This table contains band gaps of 20 crystals that contain indium. The values come from MS2 calculations run in GPAW 26.7.0. Relaxation of the structures had been done separately with PBEsol. Mean atomic mass is given for reference and is fixed by the formula of each crystal.

```
crystal            band gap (eV)  mean atomic mass (u)
Li2InSb (P4/mmm)           0.000                    63
ScInN2 (P4/mmm)            0.681                    47
AlGaIn2Sb4 (Pm)            0.163                   102
GaInP2 (Amm2)              1.341                    62
AlInO3 (R3c)               2.758                    38
AlInP2 (R3m)               1.675                    51
GaInP2 (Pmn2_1)            1.557                    62
InAlN2 (I-42d)             1.530                    42
In3IBr2 (P-6m2)            0.919                   105
NaInCl4 (R-3m)             2.285                    47
InAlN2 (Pm)                1.881                    42
InSe (Pnnm)                0.551                    97
In2Te3 (Imm2)              0.474                   122
GaInCu2O4 (P-3m1)          0.405                    47
GaIn2P3 (Imm2)             1.356                    65
GaIn2P3 (P3m1)             1.038                    65
In2Cu (Amm2)               0.000                    98
VIn2PO8 (Amm2)             3.212                    37
InN (zinc blende)          0.000                    64
GaInSbP (P3m1)             0.000                    84
```

A larger band gap mostly goes with a lower mean atomic mass in this table. The tendency does not hold for In3IBr2 compared with Li2InSb. With band gap values of 0.919 eV and 0.000 eV, their mean atomic masses are 105 u and 63 u, so the mean atomic mass of In3IBr2 is higher. Mean band gap: 0.054 eV for the 3 crystals that contain antimony, 1.274 eV for the remaining ones.